**Worked example: density of states near the Fermi level and substitution energy of tantalum-doped crystals**

For this exercise, 10 tantalum-doped crystals were calculated with PBEsol in the unnamed plane-wave code, and the table gives their density of states near the Fermi level and substitution energy.

| crystal | crystal structure | defect | DOS within 0.4 eV of the Fermi level (states/eV per atom) | substitution energy (eV) |
|---|---|---|---|---|
| TiWSiGe | Pmm2 | Ta-doped, cell of 32 atoms | 0.5 | -0.463 |
| TiCr2 | cubic Laves | Ta-doped, cell of 24 atoms | 0.6 | -0.185 |
| Ba2Nb5O9 | P4/mmm | Ta-doped, cell of 32 atoms | 0.2 | -0.006 |
| Zr3Hf2NbN6 | P3m1 | Ta-doped, cell of 48 atoms | 0.3 | 0.021 |
| Nb4N3 | I4/mmm | Ta-doped, cell of 35 atoms | 0.4 | 0.088 |
| Nb3S4 | P6_3/m | Ta-doped, cell of 28 atoms | 0.4 | 0.293 |
| Ti2CuAuSi4 | P-4m2 | Ta-doped, cell of 32 atoms | 0.4 | 0.334 |
| Zr6In2Co | P-62m | Ta-doped, cell of 27 atoms | 1.1 | 0.929 |
| Hf2CO | R-3m | Ta-doped, cell of 28 atoms | 0.3 | 1.316 |
| ZrPd7As2 | I4/mmm | Ta-doped, cell of 50 atoms | 0.4 | 1.624 |

Of the crystals in the table, Ta-doped Zr6In2Co has the highest density of states near the Fermi level, 1.1 states/eV per atom, and Ta-doped Ba2Nb5O9 the lowest, 0.2 states/eV per atom. In this table, the substitution energy and the density of states near the Fermi level show no clear relation. Each defect is neutral, and its energy is taken relative to the pure elements with which atoms are exchanged.